For 6 crystals of three elements, the band gaps given below were calculated with G0W0@HSE06 in VASP. The calculations rest on structures relaxed earlier with HSE06+D3. The mean atomic mass is independent of the calculations, being determined by the formula.

| crystal | structure | mean atomic mass (u) | band gap (eV) |
|---|---|---|---|
| CSO | R3m | 20.0 | 9.12 |
| SeCO | R3m | 35.7 | 7.91 |
| TeCO | R3m | 51.9 | 6.13 |
| Zr2SeS3 | P-3m1 | 59.6 | 1.72 |
| ZrSeS | P2/m | 67.4 | 1.40 |
| Zr2Se3S | P-3m1 | 75.2 | 1.31 |

In this table, the crystal ranked first in mean atomic mass is ranked last in band gap, and so on down the list without exception. A mean band gap of 7.72 eV is found for the 3 crystals that contain oxygen, compared with 1.48 eV for all others.